The table lists the gap between filled and empty levels and maximum atomic spin moment of 11 germanium vacancies, calculated with HSE06@PBE in GPAW. All structures used here were relaxed beforehand with PBEsol.

| crystal | crystal structure | defect | gap between filled and empty levels (eV) | max. spin moment of an atom (μB) |
|---|---|---|---|---|
| ZrGeO4 | Cmmm | Ge vacancy, cell of 23 atoms | 1.9 | 0.64 |
| GeO2 | P4_12_12 | Ge vacancy, cell of 23 atoms | 2.7 | 0.60 |
| SiGeO4 | P2_1 | Ge vacancy, cell of 23 atoms | 2.5 | 0.58 |
| Zn2GeO4 | I-42d | Ge vacancy, cell of 27 atoms | 1.9 | 0.46 |
| ZrHfGe2O8 | I-4 | Ge vacancy (site 1 of 2), cell of 23 atoms | 2.1 | 0.43 |
| Ge2N2O | Cmc2_1 | Ge vacancy, cell of 29 atoms | 1.8 | 0.41 |
| SiGeN2O | Cm | Ge vacancy, cell of 29 atoms | 0.8 | 0.39 |
| SiGe3N4O2 | P1 | Ge vacancy (site 1 of 3), cell of 29 atoms | 1.8 | 0.39 |
| SiGe3Sn2N8 | Pm | Ge vacancy (site 3 of 3), cell of 27 atoms | 0.6 | 0.35 |
| MgGa2GeN4 | I-4 | Ge vacancy, cell of 39 atoms | 1.4 | 0.28 |
| Zr3Ge3N8 | R3 | Ge vacancy, cell of 27 atoms | 0.8 | 0.18 |

A larger gap between filled and empty levels is, in most cases, accompanied by a larger maximum atomic spin moment. The Ge vacancy in SiGeO4 departs from this trend. Its gap between filled and empty levels is larger than that of the Ge vacancy in ZrGeO4 (2.5 eV against 1.9 eV), yet its maximum atomic spin moment is smaller (0.58 μB against 0.64 μB).

The largest maximum atomic spin moment in the set belongs to the Ge vacancy in ZrGeO4, at 0.64 μB, while the Ge vacancy in Zr3Ge3N8 has the smallest maximum atomic spin moment, at 0.18 μB. Separating the 8 crystals that contain oxygen from the rest gives a mean maximum atomic spin moment of 0.49 μB for this group and 0.27 μB for the remainder.